Calculated minimum direct gaps of crystals of space group I4/mmm that contain selenium

The minimum direct gaps shown below were not measured but calculated, with HSE06 in VASP 6.6.1, for 9 crystals of space group I4/mmm that contain selenium. The structures used here were not relaxed with the same method but had been relaxed beforehand with PBEsol. One column needs no calculation at all: the mean atomic mass comes straight from the formula of each crystal.

```
crystal   mean atomic mass (u)  minimum direct gap (eV)
Li6SeS2                   20.5                    4.378
Na6SeS2                   31.2                    3.292
Sc2SeO2                   40.2                    3.166
K6SeS2                    42.0                    3.253
BaCu2Se2                  84.5                    1.114
Bi2SeO2                  105.8                    2.233
SnPb4Se5                 134.2                    0.381
Pb3TeSe2                 151.2                    0.673
Pb3Te2Se                 159.3                    0.735
```

If we sort the table by minimum direct gap, Li6SeS2 comes out on top with 4.378 eV, and SnPb4Se5 sits at the bottom with 0.381 eV. The mean atomic mass and the minimum direct gap generally move in opposite directions here: where the mean atomic mass is higher, the minimum direct gap is usually smaller.

The comparison of Pb3Te2Se with SnPb4Se5 goes against the trend. Although Pb3Te2Se has the higher mean atomic mass of the two, 159.3 u rather than 134.2 u, its minimum direct gap is larger: 0.735 eV against 0.381 eV. It can also help to split the table into groups. The 3 crystals that contain lead have a mean minimum direct gap of 0.596 eV, while the rest have a mean of 2.906 eV. Going down a group of the periodic table, the minimum direct gap drops steadily in the series Li6SeS2 4.378 eV, Na6SeS2 3.292 eV, K6SeS2 3.253 eV.